Using GPAW 26.7.0 with PBEsol, the volume per atom and density were calculated for 13 crystals of space group C2/m that contain carbon. The table below shows what came out. Unlike the other columns, the mean atomic mass needs no calculation of this kind. We can work it out from the formula alone.

| crystal | volume per atom (Å³) | mean atomic mass (u) | density (g/cm³) |
|---|---|---|---|
| Ge7C | 19.9 | 65.1 | 5.44 |
| Ge4C | 18.0 | 60.5 | 5.57 |
| GePb2C3 | 17.0 | 87.2 | 8.52 |
| Al8Si3C3 | 15.5 | 24.0 | 2.57 |
| V2GeC | 11.9 | 46.6 | 6.53 |
| Hf4Nb3C7 | 11.7 | 76.9 | 10.94 |
| ZrTa2C3 | 11.5 | 81.5 | 11.81 |
| Na2CO3 | 11.4 | 17.7 | 2.57 |
| Si2GeC3 | 11.3 | 27.5 | 4.03 |
| HfNb2MoC4 | 11.0 | 63.5 | 9.56 |
| Ta2VMoC4 | 10.3 | 69.6 | 11.26 |
| Ti5VC6 | 9.7 | 30.2 | 5.16 |
| Ti5C2N3 | 9.6 | 30.5 | 5.30 |

There is a tendency in the table: where the mean atomic mass is higher, the density is usually higher as well. It is a tendency, not a strict law, so some crystals may not follow it. GePb2C3 does not follow this pattern. Its mean atomic mass of 87.2 u is higher than the 69.6 u of Ta2VMoC4, yet its density, 8.52 g/cm³, is lower than that of Ta2VMoC4 (11.26 g/cm³). Although the atoms in GePb2C3 are heavier than those in Ta2VMoC4, GePb2C3 is still the less dense of the two. This follows from density being the mean atomic mass divided by the volume per atom: in GePb2C3 each atom takes up 17.0 Å³, compared with 10.3 Å³. We find another exception in Ge7C and V2GeC. Although the mean atomic mass is higher for Ge7C (65.1 u) than for V2GeC (46.6 u), the density of Ge7C, 5.44 g/cm³, is lower than that of V2GeC, which is 6.53 g/cm³. At first it may seem odd that Ge7C is less dense than V2GeC while having heavier atoms. The explanation lies in the space each atom occupies: 19.9 Å³ in Ge7C against 11.9 Å³ in V2GeC. Since density is mean atomic mass over volume per atom, this is enough to make Ge7C the less dense crystal.